This table contains 6 crystals that contain sulfur. Their minimum direct gaps were not taken from experiment but calculated with WC in Elk. The geometries are those obtained from an earlier relaxation with r2SCAN. The mean atomic mass is not a calculated result but follows directly from the chemical formula.

```json
[
  {"crystal": "SiS2", "structure": "I-42d", "minimum direct gap (eV)": 3.218, "mean atomic mass (u)": 31},
  {"crystal": "LaSCl", "structure": "P4/nmm", "minimum direct gap (eV)": 2.716, "mean atomic mass (u)": 69},
  {"crystal": "Zn5SeS4", "structure": "I-4m2", "minimum direct gap (eV)": 1.712, "mean atomic mass (u)": 53},
  {"crystal": "CdS", "structure": "wurtzite", "minimum direct gap (eV)": 1.007, "mean atomic mass (u)": 72},
  {"crystal": "Cd2Pb2TeSeS2", "structure": "Amm2", "minimum direct gap (eV)": 0.930, "mean atomic mass (u)": 114},
  {"crystal": "Cd5HgSe3S3", "structure": "P3m1", "minimum direct gap (eV)": 0.234, "mean atomic mass (u)": 91}
]
```

The largest minimum direct gap in the table is found for SiS2 (3.218 eV), the smallest for Cd5HgSe3S3 (0.234 eV). A tendency is seen for the minimum direct gap to be smaller where the mean atomic mass is higher.

An exception to this tendency is LaSCl: its mean atomic mass is higher than that of Zn5SeS4 (69 u against 53 u), yet its minimum direct gap is larger (2.716 eV against 1.712 eV). The 3 crystals that contain cadmium have a mean minimum direct gap of 0.724 eV, the remaining ones a mean of 2.549 eV.